Below you'll find 16 films with (11-20) faces that contain tellurium with their band gap, ionisation energy and mean nearest-neighbour distance. These are calculated values. The method was PBEsol, run in VASP 6.6.1.

```
crystal            crystal structure                     film  band gap (eV)  ionisation energy (eV)  mean nearest-neighbour distance (Å)
CaPbTe2(11-20)                  R-3m                    6.8 Å            0.4                     4.2                               3.1047
GeSn2Te2Se(11-20)               P3m1                    4.3 Å            0.8                     4.6                               2.7481
GeTe(11-20)                        –  10 Å, Ge at the surface            0.5                     4.8                               2.7216
AuAsTe2(11-20)                  P3m1                    4.7 Å            0.2                     4.9                               2.6180
YInTeSe(11-20)                   R3m                    4.2 Å            1.7                     5.0                               2.8342
Cd4HgTe5(11-20)                  R3m                    6.9 Å            1.3                     5.2                               2.7712
ZnCdHgTe3(11-20)                P3m1                    4.5 Å            1.8                     5.3                               2.6564
ZnCd4Te5(11-20)                  R3m                    6.8 Å            1.6                     5.3                               2.7192
ZnCdTe2(11-20)                   R3m                    8.9 Å            1.6                     5.3                               2.6444
HgCdTe2(11-20)                  P3m1                    6.9 Å            1.4                     5.3                               2.7665
Mg2Cd3Te5(11-20)                 R3m                    6.9 Å            1.8                     5.4                               2.7570
CdTe(11-20)                 wurtzite                    6.9 Å            1.8                     5.5                               2.7647
Cd2HgTeS2(11-20)                P3m1                    4.3 Å            1.7                     5.6                               2.5076
MgCdTe2(11-20)                  P3m1                    9.2 Å            2.1                     5.7                               2.7513
MgCdTeS(11-20)                  P3m1                    6.5 Å            2.0                     5.8                               2.5060
MgTe(11-20)                 wurtzite                   11.4 Å            2.6                     5.9                               2.7483
```

Crystals with a higher ionisation energy mostly have a larger band gap as well. It is a tendency, not a strict rule. HgCdTe2(11-20) and YInTeSe(11-20) go against this. HgCdTe2(11-20) has the higher ionisation energy, 5.3 eV against 5.0 eV. Yet its band gap is smaller, 1.4 eV against 1.7 eV. The highest ionisation energy belongs to MgTe(11-20), with 5.9 eV. The lowest belongs to CaPbTe2(11-20), with 4.2 eV. Averaged over the 4 crystals that contain magnesium, the ionisation energy is 5.7 eV. For the rest it is 5.1 eV.